For 13 crystals of three elements, the table gives the formation energy and Young's modulus, as calculated with PET-MAD-S 1.6 in UPET 0.3.1.

```
crystal    structure  formation energy (eV/atom)  Young's modulus (GPa)
CuAsF4          Cmmm                     -1.6326                     39
Pb5Te2S3        R-3m                     -0.6100                     62
Cu3AsP          Cmme                      0.1063                     77
Nb6AuIr         Pm-3                     -0.2821                    105
Si2Ge3C5          Cm                      0.2835                    357
Re2N3F3           C2                     -0.9792                    130
Y3Sc4N7         R-3m                     -2.0723                    324
ZrTi2N3         P2/m                     -1.9289                    364
TiMoSe4         Imma                     -0.8314                    108
AlIn2Sb3       I-4m2                     -0.2371                     58
Cs5RbCl6        P2/m                     -2.2549                     31
Ge4SnPb3        Amm2                      0.1829                     50
Si5Ge6Sn3        R3m                      0.0849                     89
```

No clear link between Young's modulus and formation energy is visible here.